# Results for point defects in crystals that contain titanium: change in volume per atom, distance to the site's neighbours and density of states near the Fermi level

The following table holds the change in volume per atom, distance to the site's neighbours and density of states near the Fermi level of 13 point defects in crystals that contain titanium. All values come from calculations with TPSS in VASP 6.6.1.

```
crystal     crystal structure                      defect  change in volume (%)  mean distance to neighbours (Å)  DOS within 0.4 eV of the Fermi level (states/eV per atom)
Hf2Ti2CN                   Pm                       25% V                 -4.54                             2.08                                                       0.53
ThTiB4                   Cmmm                     12.5% C                 -2.47                             1.84                                                       0.26
Hf7TiC4N4                Pmm2   W-doped, cell of 32 atoms                 -1.05                             2.26                                                       0.25
Ti4CN                   I-4m2   O-doped, cell of 30 atoms                 -0.14                             2.11                                                       0.58
HfTi4N5                  I4/m                      25% Zr                  0.22                             2.20                                                       0.43
TiMn2                P6_3/mmc                    12.5% Cr                  0.84                             2.39                                                       1.23
TiB2                   P6/mmm                    12.5% Nb                  1.30                             2.40                                                       0.17
Ti6Al16Pt7              Fm-3m  Sn-doped, cell of 29 atoms                  1.86                             2.87                                                       0.37
HfTiMo2Si4               Pmm2                      25% Ge                  1.90                             2.86                                                       0.56
Ti4AlSi3               I4/mmm                      25% Ta                  2.23                             2.76                                                       0.56
Zr2TiPdSi4                 Pm                      25% Ge                  2.28                             2.84                                                       0.44
Ti4C3N                   R-3m  Cl-doped, cell of 32 atoms                  3.65                             2.38                                                       0.27
Ti2SiGe                  Pmma                      25% Sb                  3.74                             2.74                                                       0.72
```

Sn-doped Ti6Al16Pt7 gives the largest distance to the site's neighbours, 2.87 Å. At the other end, ThTiB4 with 12.5% C gives 1.84 Å. The table shows a tendency for the change in volume per atom to increase with the distance to the site's neighbours. A case that does not fit is the comparison of Sn-doped Ti6Al16Pt7 (distance to the site's neighbours 2.87 Å, change in volume per atom 1.86 %) with Cl-doped Ti4C3N (distance to the site's neighbours 2.38 Å, change in volume per atom 3.65 %), where the larger distance to the site's neighbours is accompanied by a smaller change in volume per atom. Averaging over the 4 crystals that contain silicon, we obtain a distance to the site's neighbours of 2.80 Å. The remaining crystals average 2.28 Å. Close values of the distance to the site's neighbours (2.08 Å for Hf2Ti2CN with 25% V, 2.11 Å for O-doped Ti4CN) do not bring close values of the change in volume per atom, which are -4.54 % and -0.14 %.